Listed below are 9 point defects in crystals that contain nitrogen together with their maximum gap near the Fermi level and maximum atomic spin moment. Each value is the result of an r2SCAN+rVV10 calculation performed in VASP.

\begin{tabular}{lrrrr}
\hline
crystal & crystal structure & defect & max. gap near the Fermi level (eV) & max. spin moment of an atom (μB) \\
\hline
Ba2H3NO6 & P-62m & Y-doped, cell of 24 atoms & 3.08 & 0.32 \\
NaLiSi2Ge2N6 & Cm & 16.7\% C & 2.38 & 0.39 \\
PdN2O6 & P2\_1/c & Si-doped, cell of 36 atoms & 0.75 & 0.50 \\
BN & P-6m2 & C-doped, cell of 48 atoms & 3.10 & 0.31 \\
MnC2S2N2 & P-1 & S vacancy, cell of 27 atoms & 2.12 & 4.43 \\
HgCN2 & P2\_1/c & Au-doped, cell of 32 atoms & 2.01 & 0.18 \\
ZnSiN2 & Pna2\_1 & 25\% Ga & 3.28 & 0.15 \\
Al2GaBN4 & Pm & Ga vacancy, cell of 31 atoms & 1.71 & 0.56 \\
ReNCl4 & I4 & O-doped, cell of 24 atoms & 0.73 & 0.73 \\
\hline
\end{tabular}

Across the table, the maximum atomic spin moment tends to decrease as the maximum gap near the Fermi level increases, though not in every case. The tendency does not hold for the S vacancy in MnC2S2N2 and Si-doped PdN2O6: with 2.12 eV the maximum gap near the Fermi level of the S vacancy in MnC2S2N2 is larger than the 0.75 eV of Si-doped PdN2O6, while the maximum atomic spin moment of the S vacancy in MnC2S2N2, 4.43 μB, is larger than that of Si-doped PdN2O6, 0.50 μB. At the two ends of the range in maximum atomic spin moment are ZnSiN2 with 25% Ga, with 0.15 μB, and the S vacancy in MnC2S2N2, with 4.43 μB.